### Computed surface energy and minimum direct gap across films with (110) faces

Calculated surface energy and minimum direct gap are given for 6 films with (110) faces, using vdW-DF-C09 as implemented in SIESTA 5.4.2.

| crystal | crystal structure | film | surface energy (J/m²) | minimum direct gap (eV) |
|---|---|---|---|---|
| CdTe(110) | zinc blende | 9.3 Å | 0.40 | 1.55 |
| GaAgSe2(110) | I-42d | 4.2 Å | 0.43 | 2.41 |
| KH(110) | rock salt | 7.9 Å | 0.44 | 3.12 |
| InSb(110) | zinc blende | 13.8 Å | 0.54 | 0.49 |
| GaAs(110) | zinc blende | 16.1 Å | 0.81 | 0.81 |
| MgZnO2(110) | P4/mmm | 10.7 Å | 1.24 | 2.70 |

Minimum direct gaps range from 0.49 eV for InSb(110) to 3.12 eV for KH(110). No clear relation between minimum direct gap and surface energy is apparent in this table.